Below are the effective electron mass and ionisation energy of 10 sheets that contain sulfur. These were computed, not measured. We used LDA as run in GPAW 26.7.0. A prior relaxation with PBEsol supplied the crystal structures.

| crystal | electron mass (mₑ) | ionisation energy (eV) |
|---|---|---|
| As2Se2S | 0.8 | 5.30 |
| Sn3SO6 | 0.6 | 5.82 |
| MoS2 | 0.5 | 6.23 |
| Sr3SO6 | 0.6 | 4.56 |
| GaIn3Se3S | 0.2 | 6.04 |
| Pb3SO6 | 0.6 | 6.09 |
| As4SeS5 | 0.7 | 5.60 |
| SnPHS3 | 1.2 | 5.96 |
| As2S3 | 0.9 | 5.72 |
| GeSnSb4S8 | 0.2 | 5.59 |

Knowing the effective electron mass did not help to predict the ionisation energy here. The two were not clearly related.